The table holds the ionisation energy and electron affinity of 6 films with (10-10) faces. All values are my own calculations with PBE+D3, run in SIESTA.

```
crystal          crystal structure                     film  ionisation energy (eV)  electron affinity (eV)
CuI(10-10)                wurtzite                    3.7 Å                    4.47                   2.185
Zn3Te2Se(10-10)                  –  11 Å, Se at the surface                    5.39                   3.603
InN(10-10)                wurtzite                    6.1 Å                    5.20                   4.419
ZnO(10-10)                wurtzite                    8.4 Å                    5.92                   4.681
ZnTe(10-10)                      –  11 Å, Te at the surface                    5.09                   3.186
Zn3Te2S(10-10)                   –   11 Å, S at the surface                    5.34                   3.715
```

In this set the electron affinity is smallest for CuI(10-10) (2.185 eV) and largest for ZnO(10-10) (4.681 eV). As a rule, a higher ionisation energy goes with a larger electron affinity in this table. Zn3Te2Se(10-10) does not fit this: its ionisation energy is higher than that of InN(10-10) (5.39 eV against 5.20 eV), yet its electron affinity is smaller (3.603 eV against 4.419 eV).